The table below lists the electron affinity and band gap of 8 sheets that contain antimony, all calculated with r2SCAN+D4 in VASP 6.6.1. The structures themselves were not relaxed in these calculations. That step had been done earlier with r2SCAN+D3(BJ).

| crystal | form | electron affinity (eV) | band gap (eV) |
|---|---|---|---|
| InSbS | 2 layers | 3.655 | 1.79 |
| Sb4Te3Se3 | 2 layers | 4.520 | 0.54 |
| BiSbTe2Se | single layer | 4.345 | 0.95 |
| BiSbTeSe2 | 2 layers | 4.699 | 0.92 |
| BiSb5Te9 | single layer | 4.205 | 0.93 |
| BiSbTe3 | 2 layers | 4.320 | 0.73 |
| Sb2Se3 | 3 layers | 4.880 | 0.38 |
| SbBr3 | 3 layers | 3.911 | 3.00 |

No crystal in the table exceeds the band gap of SbBr3, at 3.00 eV, and none falls below that of Sb2Se3, at 0.38 eV. A larger electron affinity mostly comes with a smaller band gap. BiSbTe2Se and BiSb5Te9 go against this trend. BiSbTe2Se has the larger electron affinity (4.345 eV against 4.205 eV), yet its band gap is larger, at 0.95 eV against 0.93 eV.